### Tantalum-doped crystals: density of states near the Fermi level, distance to the site's neighbours and change in volume per atom

We calculated the density of states near the Fermi level, distance to the site's neighbours and change in volume per atom of 7 tantalum-doped crystals. The method was r2SCAN, and the program was VASP.

| crystal | crystal structure | defect | DOS within 0.4 eV of the Fermi level (states/eV per atom) | mean distance to neighbours (Å) | change in volume (%) |
|---|---|---|---|---|---|
| Ir3RuO8 | Cmmm | Ta-doped, cell of 24 atoms | 0.4 | 1.98 | 1.7 |
| Zr5Si3 | P6_3/mcm | Ta-doped, cell of 32 atoms | 0.5 | 2.77 | −1.0 |
| ZrAl3 | I4/mmm | Ta-doped, cell of 32 atoms | 0.3 | 2.86 | −1.3 |
| ZrHfTi2Si8 | Pm | Ta-doped, cell of 24 atoms | 0.3 | 2.74 | 0.2 |
| Nb3Ga2 | P4/mbm | Ta-doped, cell of 30 atoms | 0.4 | 2.73 | −0.1 |
| V3Cr | Fm-3m | Ta-doped, cell of 32 atoms | 1.3 | 2.62 | 1.3 |
| AuSn | NiAs type | Ta-doped, cell of 32 atoms | 0.4 | 2.74 | −0.8 |

The distance to the site's neighbours of Ta-doped ZrAl3 is the largest in this set, at 2.86 Å. At the other end, Ta-doped Ir3RuO8 has a distance to the site's neighbours of 1.98 Å. Crystals with a larger distance to the site's neighbours tend to have a smaller change in volume per atom. The trend is not strict. An example against the trend is Ta-doped ZrHfTi2Si8. Its distance to the site's neighbours of 2.74 Å exceeds the 2.73 Å of Ta-doped Nb3Ga2. Its change in volume per atom of 0.2 % is nonetheless larger than that of Ta-doped Nb3Ga2, which is −0.1 %. The mean distance to the site's neighbours is 2.79 Å for the 3 crystals that contain zirconium. It is 2.52 Å for all other crystals listed.